The table lists the Young's modulus and Debye temperature of 9 crystals of space group P4/mmm, calculated with MACE-MPA-0 in MACE.

```
crystal	Young's modulus (GPa)	elastic Debye temperature (K)
Mg2AgAu	68	225
Ge2TeSe	81	265
GaCd2Ni3	107	289
NbGaCo2	185	396
Co4Ni5Mo3	235	448
SrAsNO2	250	609
Sc2CN	253	731
Zr2CO	300	583
TiAlN2	357	874
```

A higher Young's modulus mostly goes with a higher Debye temperature in this table. Zr2CO runs against this: its Young's modulus is higher than that of SrAsNO2 (300 GPa against 250 GPa), yet its Debye temperature is lower (583 K against 609 K).